## Table of density and Young's modulus: crystals of space group Pm-3m that contain phosphorus

The density and Young's modulus of 7 crystals of space group Pm-3m that contain phosphorus were computed in GPAW at the PBEsol level and are listed here.

```
crystal  density (g/cm³)  Young's modulus (GPa)
Sc4AsP3            3.893                    159
Sc4As3P            4.661                    148
Ca3PN              2.689                    133
Lu3InP             8.746                    114
Al4As3P            4.286                     86
Ca3PCl3            2.404                     71
Sr3BiP             4.503                     56
```

- The highest Young's modulus in the table belongs to Sc4AsP3, at 159 GPa, and the lowest to Sr3BiP, at 56 GPa.
- Sorting by the density leaves the Young's modulus without a clear pattern.
- Of the crystals listed, 3 contain arsenic. Their mean Young's modulus is 131 GPa, while that of the others is 94 GPa.